The following table covers 8 crystals that contain phosphorus. Their band gap and effective electron mass are not measured values but results of PBE+D3(BJ) calculations that I carried out with CP2K 2026.2. Before these calculations, I relaxed the crystal structures with r2SCAN. The mean atomic mass in the table is not a result of the calculations but follows from the chemical formula.

| crystal | structure | mean atomic mass (u) | band gap (eV) | electron mass (mₑ) |
|---|---|---|---|---|
| SnP2H5CI3 | Amm2 | 48.2 | 1.1 | 0.279 |
| GaIn2AsP2 | Cm | 72.7 | 0.4 | 0.035 |
| GeP2H5CI3 | Amm2 | 44.4 | 1.0 | 0.345 |
| PbP2H5CI3 | Amm2 | 55.6 | 0.8 | 0.255 |
| NaSrIn3P4 | P-43m | 64.3 | 0.3 | 0.048 |
| AlGa2In3As2P4 | Cm | 65.4 | 0.7 | 0.066 |
| B3PN2 | Imm2 | 15.2 | 0.9 | 0.329 |
| AlGaInAsP2 | Cm | 58.1 | 1.0 | 0.102 |

Of the crystals in the table, SnP2H5CI3 has the largest band gap (1.1 eV) and NaSrIn3P4 the smallest (0.3 eV). The table shows a general trend of larger effective electron masses in crystals with larger band gaps. The tendency does not hold for SnP2H5CI3 and GeP2H5CI3. The band gap is 1.1 eV for SnP2H5CI3 and 1.0 eV for GeP2H5CI3, so it is larger for SnP2H5CI3, whereas the effective electron mass of SnP2H5CI3 (0.279 mₑ) is smaller than that of GeP2H5CI3 (0.345 mₑ). Of the crystals in the table, 4 contain indium. Their mean band gap is 0.6 eV, compared with 1.0 eV for the remaining ones. For GeP2H5CI3 1.0 eV, SnP2H5CI3 1.1 eV, PbP2H5CI3 0.8 eV, which varies only one element down a group of the periodic table, the band gap changes direction along the way.

PBE+D3(BJ) usually gives band gaps that are smaller than measured.